## Crystals of space group P3m1 and their calculated elastic constant C12, elastic constant C33 and elastic constant C44

Calculations with EAM in LAMMPS have given us the elastic constant C12, elastic constant C33 and elastic constant C44 of 9 crystals of space group P3m1, which are set out in the table below.

```
crystal	C12 (GPa)	C33 (GPa)	C44 (GPa)
FeCoPt	152.07	269.15	44
Fe3Ni2Pt	144.34	349.64	54
NiCu3Pt	140.31	184.50	19
Co3Ni4Cu	139.34	280.49	56
Co9Cu5	131.45	289.49	53
Al6CoPt3	120.04	164.50	21
Fe2Co2NiPd	115.41	282.20	47
Co2Ni2CuPd	114.21	280.35	51
Ti2Cu3Ag	97.58	190.50	34
```

The elastic constant C12 ranges from 97.58 GPa for Ti2Cu3Ag up to 152.07 GPa for FeCoPt. No consistent trend links the elastic constant C33 to the elastic constant C12 across these crystals. The mean elastic constant C12 of the 4 crystals that contain platinum is 139.19 GPa. The crystals that remain have a mean elastic constant C12 of 119.60 GPa. The elastic constant C33 of NiCu3Pt and of Co3Ni4Cu differs clearly (184.50 GPa and 280.49 GPa) even though their elastic constant C12 is nearly identical (140.31 GPa and 139.34 GPa).